Computed work function and density of states near the Fermi level of films with (100) faces

Listed below are 7 films with (100) faces. For each, the work function and density of states near the Fermi level were calculated with vdW-DF2, using SIESTA. These calculations start from structures relaxed with PBE.

```
crystal        crystal structure   film  work function (eV)  DOS within 0.2 eV of the Fermi level (states/eV per atom)
Ni3Sb(100)                  Pmmn  8.6 Å               4.542                                                      0.983
WSiGe(100)                  Cmmm  9.3 Å               4.437                                                      0.548
TiNiSi2(100)              Pmn2_1  5.7 Å               4.397                                                      0.731
MnAlGe(100)               P4/nmm  3.9 Å               4.311                                                      0.874
In4CuAg(100)                I422  6.9 Å               4.021                                                      0.429
LaIrSi3(100)                I4mm  8.6 Å               3.949                                                      0.459
BaSrCuO3(100)               Pmmn  7.4 Å               1.387                                                      0.156
```

The work function mostly rises with the density of states near the Fermi level. Crystals with a higher density of states near the Fermi level usually show a larger work function. MnAlGe(100) and WSiGe(100) form an exception. The density of states near the Fermi level of MnAlGe(100) is 0.874 states/eV per atom, against 0.548 states/eV per atom for WSiGe(100). The work function of MnAlGe(100) is 4.311 eV, which is smaller than the 4.437 eV of WSiGe(100). The density of states near the Fermi level ranges from 0.156 states/eV per atom for BaSrCuO3(100) to 0.983 states/eV per atom for Ni3Sb(100).